I ran SevenNet-l3i5+D3(BJ) calculations in SevenNet 0.13.0 for 10 crystals of space group Cm and collected their volume per atom and density in the table below. Mean atomic masses are taken from the formulas, not from the calculations.

```
crystal,volume per atom (Å³),mean atomic mass (u),density (g/cm³)
Al6TeSe2S3,24.363,45.3,3.09
Bi5SbTe5Se4,30.898,141.4,7.60
BiSb3Te4S2,28.898,114.9,6.60
Pt2Sn2SeS7,20.515,77.6,6.28
Ga6TeSe2S3,24.183,66.7,4.58
AlGaIn2P4,22.729,56.3,4.11
In6TeSe2S3,29.161,89.2,5.08
In2TeSe,32.365,109.1,5.60
GaInSe2,27.059,85.6,5.25
AlGa3As3P,22.100,61.5,4.62
```

No crystal in the table exceeds Bi5SbTe5Se4 in density (7.60 g/cm³), and none falls below Al6TeSe2S3 (3.09 g/cm³). Sorting the table by mean atomic mass puts most crystals in a similar order by density, so a higher mean atomic mass usually means a higher density. An example against the trend: In6TeSe2S3 has a higher mean atomic mass than Pt2Sn2SeS7, 89.2 u compared with 77.6 u, and still a lower density, 5.08 g/cm³ compared with 6.28 g/cm³. Although the atoms of In6TeSe2S3 are heavier, it is less dense than Pt2Sn2SeS7 because they take up more room, 29.161 Å³ per atom against 20.515 Å³. The series Al6TeSe2S3 3.09 g/cm³, Ga6TeSe2S3 4.58 g/cm³, In6TeSe2S3 5.08 g/cm³ changes one element down a group of the periodic table, and each step raises the density.